The table lists the volume per atom and density of 16 crystals of two elements, calculated with N12-SX in VASP.

```
crystal,volume per atom (Å³),density (g/cm³)
Si3N4 (P6_3/m),10.3,3.246
TiO2 (rutile),10.3,4.285
GaAs (zinc blende),23.1,5.208
ZnSe (zinc blende),22.8,5.246
AlTe (rock salt),23.7,5.404
PbSe (zinc blende),40.2,5.905
Al2Ru (Fddd),13.7,6.282
InTe (rock salt),29.5,6.824
WO3 (P4/nmm),13.9,6.943
ZnTe (rock salt),22.9,7.005
HgSe (zinc blende),29.6,7.834
BiTe (rock salt),33.1,8.453
TiTa (CsCl type),17.7,10.705
TaP (rock salt),15.9,11.057
TaP (WC type),15.7,11.198
TaP (I4_1md),15.7,11.215
```

The density shows no clear dependence on the volume per atom in these data. The density of a crystal is its mean atomic mass over its volume per atom. For mass in u and volume in Å³, the factor 1.6605 converts the ratio to g/cm³. The highest density belongs to TaP (I4_1md) (11.215 g/cm³), the lowest density to Si3N4 (3.246 g/cm³).